### Calculated transverse speed of sound and elastic constant C44 for crystals of space group P3m1 that contain nitrogen

The transverse speed of sound and elastic constant C44 of 9 crystals of space group P3m1 that contain nitrogen are given in the table. All of them were obtained from calculations with PET-OMat-S in UPET 0.3.1.

\begin{tabular}{lrr}
\hline
crystal & transverse speed of sound (km/s) & C44 (GPa) \\
\hline
ZrWN & 2.800 & 72.42 \\
NbCrN2 & 2.541 & 31.84 \\
Ta2W4CN5 & 3.761 & 257.68 \\
HfTaNbN3 & 2.610 & 160.38 \\
YInN2 & 2.594 & 42.78 \\
TaCrN2 & 2.189 & 31.69 \\
NbVN2 & 2.270 & 29.46 \\
NbMoCN & 4.531 & 189.72 \\
Al5GaAs3N3 & 3.359 & 44.98 \\
\hline
\end{tabular}

The elastic constant C44 and the transverse speed of sound mostly move together in this table, with a higher elastic constant C44 usually meaning a higher transverse speed of sound. The tendency does not hold for HfTaNbN3 and Al5GaAs3N3. Although HfTaNbN3 has a higher elastic constant C44 (160.38 GPa against 44.98 GPa), its transverse speed of sound (2.610 km/s) is lower than that of Al5GaAs3N3 (3.359 km/s). NbMoCN has the highest transverse speed of sound in the table, at 4.531 km/s. The lowest transverse speed of sound belongs to TaCrN2, at 2.189 km/s.